**Crystals of space group P2/m: formation energy, mean nearest-neighbour distance and density**

This table covers 10 crystals of space group P2/m. Listed are formation energy, mean nearest-neighbour distance and density, calculated at the PBEsol level with VASP 6.6.1. Unlike the other columns, mean atomic mass follows from the formula alone.

| crystal | mean atomic mass (u) | formation energy (eV/atom) | mean nearest-neighbour distance (Å) | density (g/cm³) |
|---|---|---|---|---|
| GaHgSe2Br | 101.6 | -0.26 | 2.620 | 6.225 |
| CsRbCd8As6 | 97.9 | -0.21 | 2.784 | 6.028 |
| ZrHf2WN4 | 86.0 | -1.51 | 2.213 | 12.914 |
| Cu5Pt | 85.5 | -0.07 | 2.511 | 11.727 |
| NbVSe5 | 77.0 | -0.32 | 2.380 | 5.077 |
| Hf3Mo3CN5 | 75.4 | -1.07 | 2.142 | 11.645 |
| TaAlP2Cl2 | 56.8 | -0.42 | 2.335 | 5.152 |
| Fe7Co | 56.2 | 0.00 | 2.417 | 8.556 |
| Zr2HfNbO8 | 48.5 | -3.26 | 2.158 | 7.607 |
| Zn3Al5 | 41.4 | 0.04 | 2.777 | 4.406 |

The highest formation energy in the table belongs to Zn3Al5 at 0.04 eV/atom, the lowest to Zr2HfNbO8 at -3.26 eV/atom. Crystals with a larger mean nearest-neighbour distance mostly have a higher formation energy as well. GaHgSe2Br and Fe7Co run against this tendency. GaHgSe2Br has the larger mean nearest-neighbour distance, 2.620 Å against 2.417 Å, yet its formation energy is lower: -0.26 eV/atom against 0.00 eV/atom. Hf3Mo3CN5 (mean nearest-neighbour distance 2.142 Å, formation energy -1.07 eV/atom) and Zr2HfNbO8 (mean nearest-neighbour distance 2.158 Å, formation energy -3.26 eV/atom) match closely in mean nearest-neighbour distance but not in formation energy.